Calculated volume per atom and minimum direct gap of crystals that contain bismuth

r2SCAN+D4 calculations in VASP gave the volume per atom and minimum direct gap listed here for 11 crystals that contain bismuth. The column of mean atomic mass is taken from the formula alone.

| crystal | structure | mean atomic mass (u) | volume per atom (Å³) | minimum direct gap (eV) |
|---|---|---|---|---|
| Cs3BiBr6 | Fm-3m | 108.71 | 47.3 | 3.844 |
| BiBrO | P4/nmm | 101.63 | 21.1 | 2.782 |
| AgBiO2 | R-3m | 87.21 | 18.2 | 2.340 |
| Bi2SO2 | I4/mmm | 96.40 | 17.5 | 1.977 |
| Bi2SeO2 | I4/mmm | 105.79 | 18.3 | 1.832 |
| Bi2TeO2 | I4/mmm | 115.51 | 20.1 | 1.454 |
| BiI | C2/m | 167.94 | 41.3 | 0.986 |
| BiSbS3 | R3m | 85.38 | 25.4 | 0.817 |
| Bi2Se3 | R-3m | 130.97 | 29.2 | 0.665 |
| Li5BiO | F-43m | 37.10 | 17.4 | 0.517 |
| Bi2Sb2Te3Se3 | C2/m | 128.12 | 31.2 | 0.218 |

The largest volume per atom belongs to Cs3BiBr6 (47.3 Å³), the smallest to Li5BiO (17.4 Å³). In most pairs of crystals, the one with the larger volume per atom also has the higher mean atomic mass. The trend fails for Cs3BiBr6 against Bi2Se3. With the larger volume per atom (47.3 Å³ against 29.2 Å³), Cs3BiBr6 has the lower mean atomic mass (108.71 u against 130.97 u). The 6 crystals that contain oxygen average 18.8 Å³ in volume per atom, the others 34.9 Å³. For Bi2SO2 17.5 Å³, Bi2SeO2 18.3 Å³, Bi2TeO2 20.1 Å³, where only one element changes down its group, the volume per atom climbs at each step. Bi2SO2 and Li5BiO almost match in volume per atom (17.5 Å³ against 17.4 Å³). Their mean atomic masses, 96.40 u and 37.10 u, do not.